### Calculated change in volume per atom, substitution energy and density of states near the Fermi level of boron-doped crystals that contain carbon

What follows is a set of 11 boron-doped crystals that contain carbon, with the change in volume per atom, substitution energy and density of states near the Fermi level of each worked out by calculation with r2SCAN in the unnamed plane-wave code.

\begin{tabular}{lrrrrr}
\hline
crystal & crystal structure & defect & change in volume (\%) & substitution energy (eV) & DOS within 0.4 eV of the Fermi level (states/eV per atom) \\
\hline
Nb2CN & P-6m2 & B-doped, cell of 48 atoms & 0.48 & 1.4 & 0.503 \\
ScTaC2 & R-3m & B-doped, cell of 28 atoms & 0.82 & 1.4 & 0.177 \\
Si4GeC3 & Pm & B-doped, cell of 32 atoms & -2.28 & 1.2 & 0.062 \\
TaNb2SiC4 & P3m1 & B-doped, cell of 32 atoms & 0.73 & 0.7 & 0.357 \\
Hf2Ta3NbC6 & Pm & B-doped, cell of 24 atoms & 0.76 & 0.6 & 0.260 \\
Mo2C & P-31m & B-doped, cell of 27 atoms & 0.59 & 0.2 & 0.599 \\
HfTa2Nb2C5 & R3m & B-doped, cell of 30 atoms & 0.54 & 0.1 & 0.284 \\
HfWGeC & R3m & B-doped, cell of 28 atoms & 0.50 & 0.1 & 0.327 \\
Nb4PC2S & P-6m2 & B-doped, +2.4\% biaxial strain in the (0001) plane, cell of 32 atoms & 0.26 & -0.3 & 0.353 \\
Mo6C5 & C2/m & B-doped, cell of 33 atoms & 0.54 & -0.6 & 0.550 \\
Si2GeC & P3m1 & B-doped, cell of 48 atoms & 0.95 & -1.1 & 0.111 \\
\hline
\end{tabular}

As far as this table goes, the change in volume per atom and the substitution energy seem to be unrelated.

The defects are taken to be neutral, and the energies count atoms as exchanged with the elements in their pure form.